Crystals that contain lead: densities of states near the Fermi level

This table contains 6 crystals that contain lead with their densities of states near the Fermi level, calculated with PBEsol in ABINIT. Input structures: relaxed with PBE. The column for mean atomic mass is computed from the formula alone.

```
crystal	structure	DOS within 0.2 eV of the Fermi level (states/eV per atom)	mean atomic mass (u)
PbTe	CsCl type	0.603	167
MgPb3	P-6m2	0.487	161
HfPbSbN	P3m1	0.424	130
SiGe4Pb3	P3m1	0.340	118
ZrPbSbN	P3m1	0.447	109
Si6GePb	P3m1	0.161	56
```

The largest value of density of states near the Fermi level belongs to PbTe (0.603 states/eV per atom), the smallest to Si6GePb (0.161 states/eV per atom). In most cases, the higher the mean atomic mass, the higher the density of states near the Fermi level. One exception: mean atomic mass is 130 u for HfPbSbN and 109 u for ZrPbSbN, while density of states near the Fermi level is 0.424 states/eV per atom for HfPbSbN and 0.447 states/eV per atom for ZrPbSbN, so the density of states near the Fermi level of HfPbSbN is lower despite its higher mean atomic mass.